For this comparison I took 10 elemental crystals and calculated their mean nearest-neighbour distance and Fermi velocity with PBE+rVV10L, using VASP.

\begin{tabular}{lrrr}
\hline
crystal & structure & mean nearest-neighbour distance (Å) & mean Fermi velocity (×10⁵ m/s) \\
\hline
Ti & P6/mmm & 2.6957 & 2.165 \\
Pd & fcc & 2.7716 & 2.842 \\
Ti & bcc & 2.8070 & 2.997 \\
Co & fcc & 2.4787 & 3.730 \\
Pt & fcc & 2.7959 & 4.184 \\
Bi & fcc & 3.5341 & 12.543 \\
Au & fcc & 2.9233 & 13.289 \\
Ag & bcc & 2.8363 & 13.637 \\
Au & bcc & 2.8409 & 13.840 \\
Sn & fcc & 3.3885 & 14.766 \\
\hline
\end{tabular}

I see a general tendency for the Fermi velocity to be higher when the mean nearest-neighbour distance is larger. It is a tendency, not a law. The tendency does not hold for Bi compared with Au (bcc). Although the mean nearest-neighbour distance of Bi is larger (3.5341 Å against 2.8409 Å), its Fermi velocity, 12.543 ×10⁵ m/s, is lower than the 13.840 ×10⁵ m/s of Au (bcc). Bi has the largest mean nearest-neighbour distance here (3.5341 Å), while Co sits at the other end with 2.4787 Å.